This table holds calculated density, volume per atom and formation energy for 16 crystals of two elements. The calculations used PET-OMat-S and were run in UPET.

| crystal | density (g/cm³) | volume per atom (Å³) | formation energy (eV/atom) |
|---|---|---|---|
| In3Cu7 (C2) | 8.77 | 14.9 | 0.06 |
| ReW3 (R-3m) | 19.26 | 15.9 | 0.05 |
| NiCu (P3m1) | 9.07 | 11.2 | 0.01 |
| In2Bi (P6_3/mmc) | 8.19 | 29.6 | -0.02 |
| ZnAg3 (Cmmm) | 9.43 | 17.1 | -0.04 |
| NiPt (R-3m) | 15.65 | 13.5 | -0.07 |
| GaFe3 (P6_3/mmc) | 8.09 | 12.2 | -0.11 |
| MnPd4 (I4/mmm) | 10.57 | 15.1 | -0.14 |
| FeTe2 (Pnnm) | 8.10 | 21.3 | -0.18 |
| CoAs (Cmc2_1) | 8.01 | 13.9 | -0.26 |
| GaNi3 (Cu3Au type) | 8.94 | 11.4 | -0.28 |
| SnS2 (Fd-3m) | 4.18 | 24.2 | -0.38 |
| Hf2Ga (I4/mcm) | 11.92 | 19.8 | -0.39 |
| CoP2 (P2_1/c) | 5.12 | 13.1 | -0.55 |
| HfSi2 (Cmcm) | 7.91 | 16.4 | -0.55 |
| KBr (rock salt) | 2.61 | 37.8 | -1.87 |

The largest volume per atom in the table belongs to KBr (37.8 Å³), the smallest to NiCu (11.2 Å³). In this table, the volume per atom and the formation energy show no clear relation.